Results for crystals of space group Cmcm: net spin moments per atom

The table lists net spin moments per atom for 7 crystals of space group Cmcm, calculated with PBE in GPAW. These calculations use structures relaxed earlier with PBEsol. Mean atomic masses come from the chemical formulas, not from the calculations.

```
crystal  mean atomic mass (u)  net moment per atom (μB)
FeBi                      132                      0.00
TaCoCu                    101                      0.20
FeSb                       89                      0.00
CoRh                       81                      1.12
Co6Ir                      78                      1.48
Co6Ru                      65                      1.29
FeB                        33                      0.59
```

The mean net spin moment per atom is 0.20 μB for the 3 crystals that contain iron and 1.02 μB for all others. Crystals with a larger net spin moment per atom tend to have a lower mean atomic mass. Not every pair follows the rule. The net spin moment per atom of Co6Ir is larger than that of FeB, 1.48 μB against 0.59 μB, yet its mean atomic mass, 78 u, is higher than that of FeB, 33 u.